**Crystals of space group P2/m: transverse speed of sound and lattice parameter b**

Below are 7 crystals of space group P2/m. For each one the table gives the transverse speed of sound and lattice parameter b, as calculated with LDA in VASP 6.6.1.

```
crystal     transverse speed of sound (km/s)  b (Å)
FeRuSe4                                 3.52  3.622
YAlIn2N4                                3.90  3.261
FeNiS4                                  4.13  3.387
FeRuS4                                  4.73  3.436
Sc2AlInN4                               4.94  3.134
YSc2AlN4                                5.45  3.157
Sc8AlInN10                              5.65  3.135
```

There is a general tendency for the transverse speed of sound to be lower in crystals whose lattice parameter b is larger. Exceptions exist. Take FeRuS4: its lattice parameter b, 3.436 Å, is larger than that of YAlIn2N4, 3.261 Å. Yet its transverse speed of sound, 4.73 km/s, is higher than that of YAlIn2N4, 3.90 km/s. A mean transverse speed of sound of 5.35 km/s applies to the 3 crystals that contain scandium, against 4.07 km/s for all other entries.

These calculations do not tell us whether all of these crystals can actually be made, and some of them exist only on paper.